Results for crystals of 5 elements: minimum direct gaps

This table lists the minimum direct gaps of 12 crystals of 5 elements, calculated with rSCAN in VASP 6.6.1. For the structures, we relied on a prior relaxation with PBEsol. The mean atomic mass is taken from the formula rather than from the calculations.

| crystal | structure | mean atomic mass (u) | minimum direct gap (eV) |
|---|---|---|---|
| CaLiGeHO4 | P2_1 | 23.1 | 4.8 |
| CaTiSnPbO6 | F-43m | 51.0 | 3.5 |
| KBe2BO3F2 | R32 | 17.1 | 6.9 |
| Rb2Zr2Au2PN3 | Fmm2 | 82.0 | 0.7 |
| CaHfSnPbO6 | F-43m | 64.0 | 3.9 |
| Rb2Hf2Au2PN3 | Fmm2 | 99.5 | 0.9 |
| Rb2Ti2Au2PN3 | Fmm2 | 73.4 | 1.0 |
| CaLiSnHO4 | P2_1 | 28.8 | 3.3 |
| SrCaTiSnO6 | Pmmm | 39.0 | 3.4 |
| BaSrZrHfO6 | Pmmm | 59.1 | 4.0 |
| BaMgZrTiO6 | F-43m | 39.7 | 2.2 |
| Li2Ta3NbAg2O12 | R3 | 52.9 | 2.3 |

At 6.9 eV, the minimum direct gap of KBe2BO3F2 is the largest minimum direct gap here. The smallest minimum direct gap is that of Rb2Zr2Au2PN3, at 0.7 eV. On the whole, a higher mean atomic mass goes along with a smaller minimum direct gap in this table. CaHfSnPbO6 doesn't follow this tendency: its mean atomic mass is higher than that of BaMgZrTiO6 (64.0 u against 39.7 u), yet its minimum direct gap is larger (3.9 eV against 2.2 eV). BaSrZrHfO6 breaks the pattern too when set against CaLiSnHO4. Its mean atomic mass is higher (59.1 u compared with 28.8 u), but the minimum direct gap of BaSrZrHfO6 (4.0 eV) is larger than that of CaLiSnHO4 (3.3 eV). The series Rb2Ti2Au2PN3 1.0 eV, Rb2Zr2Au2PN3 0.7 eV, Rb2Hf2Au2PN3 0.9 eV swaps one element for the next one down its group, and the minimum direct gap goes up at some steps and down at others. The 3 crystals that contain phosphorus have a mean minimum direct gap of 0.9 eV, the others one of 3.8 eV.